We begin with a table of 9 crystals of three elements and their volume per atom, density and density of states near the Fermi level. The values come from calculations with r2SCAN, carried out in VASP 6.6.1. We should keep in mind that the mean atomic mass is taken from the formula. It is not a calculated result.

| crystal | structure | volume per atom (Å³) | mean atomic mass (u) | density (g/cm³) | DOS within 0.2 eV of the Fermi level (states/eV per atom) |
|---|---|---|---|---|---|
| TaVN2 | Pmm2 | 9.764 | 65.0 | 11.051 | 0.1 |
| Hf3TiC4 | Pmmm | 11.925 | 78.9 | 10.990 | 0.1 |
| In4Cu5Sn | Cm | 17.991 | 89.6 | 8.268 | 0.3 |
| Ta3Nb2C5 | C2/m | 11.192 | 78.9 | 11.702 | 0.3 |
| TaNbN2 | Pmmn | 10.721 | 75.5 | 11.689 | 0.4 |
| TiWN2 | R-3m | 9.820 | 64.9 | 10.979 | 0.5 |
| SrCo2As2 | I4/mmm | 18.107 | 71.1 | 6.517 | 0.5 |
| Zr2NbN3 | P-6 | 12.512 | 52.9 | 7.020 | 0.6 |
| Zn2Ni5Cu | I4/mmm | 11.168 | 61.0 | 9.065 | 0.8 |

- If we compare the volume per atom with the density, we see a general tendency for a larger volume per atom to come with a lower density.
- We should not read too much into this tendency. For Ta3Nb2C5 the volume per atom is 11.192 Å³ and for TiWN2 it is 9.820 Å³, so Ta3Nb2C5 has the larger volume per atom. Its density, however, is higher, at 11.702 g/cm³ against 10.979 g/cm³.
- Ta3Nb2C5 is denser than TiWN2 even though its atoms take up more room. The explanation lies in the mean atomic mass, which is 78.9 u for Ta3Nb2C5 and 64.9 u for TiWN2. Density is this mass divided by the volume per atom, so the heavier atoms more than make up for the larger volume.
- Of all the crystals listed, SrCo2As2 has the largest volume per atom, at 18.107 Å³. The smallest volume per atom belongs to TaVN2, at 9.764 Å³.
- The 4 crystals that contain nitrogen have a mean volume per atom of 10.704 Å³, while the others average 14.077 Å³.